We consider 7 sheets that contain tungsten. Their ionisation energy and band gap were calculated with GPAW 26.7.0 at the r2SCAN level and are listed below. Before the present calculations, all structures were relaxed with rev-vdW-DF2.

```
crystal	form	ionisation energy (eV)	band gap (eV)
WTeSe	4 layers	3.59	0.394
WTe2	4 layers	4.74	1.021
WMoTe4	2 layers	4.86	1.093
WO2	turned 180°, O over a hollow	6.45	1.307
WMoTe2Se2	single layer	5.05	1.378
WSe2	turned 180°, Se over W	5.22	1.516
WS2	2 layers	5.53	1.570
```

WS2 shows the largest band gap in the table (1.570 eV), while the smallest belongs to WTeSe (0.394 eV). A tendency can be seen in the table: a larger band gap mostly comes with a higher ionisation energy. Compare WSe2 with WO2. The band gap is larger for WSe2 (1.516 eV, against 1.307 eV), while the ionisation energy of WSe2 is lower (5.22 eV, against 6.45 eV).